### Change in volume per atom and density of states near the Fermi level of point defects in crystals that contain silicon

Each row is one of 7 point defects in crystals that contain silicon, and the columns give its change in volume per atom and density of states near the Fermi level as calculated with PBE using VASP.

```
crystal	crystal structure	defect	change in volume (%)	DOS within 0.4 eV of the Fermi level (states/eV per atom)
NbSiC2	P6_3mc	Ga-doped, cell of 32 atoms	1.167	0.37
YNi2Si2	I4/mmm	10% Cu	0.453	0.56
HfTaSi	Fmmm	W-doped, cell of 36 atoms	-0.500	0.55
Ni2PtIrSi4	Pm	12.5% Pd, −1% biaxial strain in the (100) plane	0.897	0.26
HfNi2Si2	I4/mmm	10% Ga, −1.6% biaxial strain in the (001) plane	0.688	0.58
NiSi	Pmmn	25% Zn, +0.75% biaxial strain in the (001) plane	2.880	0.38
TiSi	Pnma	12.5% Zn, +2.4% biaxial strain in the (100) plane	0.775	0.54
```

Crystals with a higher density of states near the Fermi level mostly have a smaller change in volume per atom. Not every pair follows this. For HfNi2Si2 with 10% Ga and W-doped HfTaSi the density of states near the Fermi level is 0.58 states/eV per atom and 0.55 states/eV per atom, and the change in volume per atom is 0.688 % and −0.500 %, so HfNi2Si2 with 10% Ga has the higher density of states near the Fermi level but the larger change in volume per atom.